For this table we calculated the density, mean nearest-neighbour distance and formation energy of 12 crystals of two elements, using LDA as implemented in GPAW 26.7.0. Unlike the other columns, the mean atomic mass is worked out from the formula alone.

```
crystal             density (g/cm³)  mean atomic mass (u)  mean nearest-neighbour distance (Å)  formation energy (eV/atom)
CoN (zinc blende)             6.668                 36.47                               1.8069                       -0.21
Si7Sn (Amm2)                  3.082                 39.41                               2.3647                        0.07
Cu3Sn (Pmmn)                  9.610                 77.34                               2.5691                       -0.02
GaSe (P-6m2)                  5.260                 74.35                               2.4305                       -0.55
Al5Ag (Pmmm)                  4.232                 40.46                               2.8086                       -0.02
NbN (zinc blende)             6.956                 53.46                               2.0238                       -1.08
SiP2 (Pa-3)                   3.280                 30.01                               2.2293                       -0.22
AuGe4 (Ccce)                  8.872                 97.50                               2.6021                        0.09
Ag3Bi (Cu3Au type)           11.677                133.15                               2.9917                        0.09
Ag3Sb (Cu3Au type)           10.338                111.34                               2.9353                        0.04
GeSn (wurtzite)               5.759                 95.67                               2.6134                        0.04
NiGe2 (fluorite)              7.657                 67.98                               2.4309                       -0.25
```

There is a general trend in the table for the density to be higher where the mean atomic mass is higher. The trend does not hold for GeSn and NiGe2. GeSn has a higher mean atomic mass than NiGe2 (95.67 u and 67.98 u). Its density of 5.759 g/cm³ is still lower than the 7.657 g/cm³ of NiGe2.

For GeSn, the volume per atom is 27.58 Å³, compared with 14.74 Å³ for NiGe2. This extra room more than makes up for the heavier atoms, so GeSn ends up the less dense crystal. The highest density in this set belongs to Ag3Bi (11.677 g/cm³). The lowest belongs to Si7Sn (3.082 g/cm³). Grouping the rows helps here: the crystals that contain silver, 3 in all, have a mean density of 8.749 g/cm³, and the others have a mean of 6.349 g/cm³.